Point defects in crystals that contain oxygen compared by distance to the site's neighbours and maximum gap near the Fermi level

We calculated the distance to the site's neighbours and maximum gap near the Fermi level of 10 point defects in crystals that contain oxygen with PBEsol, using VASP 6.6.1, and collected the results in the table below.

```
crystal    crystal structure                      defect  mean distance to neighbours (Å)  max. gap near the Fermi level (eV)
SiO2                    C2/c  Ge-doped, cell of 36 atoms                            1.731                                 5.3
LiTaO3                   R3c  Pb-doped, cell of 40 atoms                            2.514                                 2.4
Mg3Zn5O8                  Pm  Cu-doped, cell of 32 atoms                            1.986                                 0.8
ScInO3                   R-3                      25% Sn                            2.199                                 2.4
SrCO3                   R-3c  Cd-doped, cell of 40 atoms                            2.345                                 4.1
ZnAg2SiO4                 Pc  Ga-doped, cell of 32 atoms                            1.855                                 0.5
Si3GeO8                   C2  Al-doped, cell of 24 atoms                            1.737                                 4.5
CdSnO3                  Pnma  Ga-doped, cell of 40 atoms                            2.466                                 0.7
YAl3O6                    R3  Cd-doped, cell of 40 atoms                            2.152                                 4.6
HfSn3O8                 P2/m  Ga-doped, cell of 24 atoms                            2.011                                 1.8
```

The maximum gap near the Fermi level does not follow the distance to the site's neighbours in any obvious way here. Looking at the maximum gap near the Fermi level, Ge-doped SiO2 comes out on top with 5.3 eV, and Ga-doped ZnAg2SiO4 comes last with 0.5 eV.